### Worked example: density of states near the Fermi level and change in volume per atom of point defects in crystals that contain gold

The following table contains calculated values of density of states near the Fermi level and change in volume per atom for 8 point defects in crystals that contain gold. The calculations were carried out in the unnamed code with HSE06.

| crystal | crystal structure | defect | DOS within 0.4 eV of the Fermi level (states/eV per atom) | change in volume (%) |
|---|---|---|---|---|
| LaNiAuSn2 | Cmme | Sb-doped, cell of 30 atoms | 0.31 | -0.015 |
| AuSn | NiAs type | 6.25% Y | 0.30 | 0.412 |
| Au5Sn | R32 | Sc-doped, cell of 24 atoms | 0.26 | -0.716 |
| CuAu | P4/mmm | Zn-doped, cell of 32 atoms | 0.24 | 0.440 |
| Ag3Au | I4/mmm | Cu-doped, cell of 32 atoms | 0.23 | -0.818 |
| Au | fcc | 6.25% Ca | 0.25 | 2.602 |
| In3Au4Sn3 | P3m1 | 25% Pt | 0.29 | -2.983 |
| Nb3Au2 | I4/mmm | Mo-doped, cell of 25 atoms | 0.48 | -0.701 |

The largest change in volume per atom in the table is found for Au with 6.25% Ca (2.602 %), and the smallest change in volume per atom for In3Au4Sn3 with 25% Pt (-2.983 %). If the change in volume per atom and the density of states near the Fermi level of the crystals are compared, no clear pattern is found.